Calculated band gaps of crystals of space group R3m that contain sulfur

This table brings together 14 crystals of space group R3m that contain sulfur and reports their band gaps, which we compute with PBE in FLEUR MaX-R8.1. The crystal structures rest on a relaxation with PBE+D3(BJ), carried out before the present calculations. The calculations play no part in the mean atomic mass, which the formula already gives.

| crystal | mean atomic mass (u) | band gap (eV) |
|---|---|---|
| GaInS2 | 62.2 | 0.935 |
| WSeS | 98.3 | 0.832 |
| InS | 73.4 | 0.737 |
| MoSeS | 69.0 | 0.681 |
| WTeS | 114.5 | 0.522 |
| In2SeS | 85.2 | 0.502 |
| BiSbS3 | 85.4 | 0.387 |
| MoTeS | 85.2 | 0.354 |
| BiSbTe2S | 123.6 | 0.177 |
| SnSeS | 76.6 | 0.000 |
| NbSeS | 68.0 | 0.000 |
| NbTeS | 84.2 | 0.000 |
| SnTeS | 92.8 | 0.000 |
| ReSeS | 99.1 | 0.000 |

The mean atomic mass hardly separates In2SeS from NbTeS, at 85.2 u and 84.2 u, while the band gap does, at 0.502 eV and 0.000 eV. The mean atomic mass and the band gap show no clear relation in this table. Of the crystals in the table, 3 contain indium. Their mean band gap is 0.725 eV, against 0.268 eV for the remainder.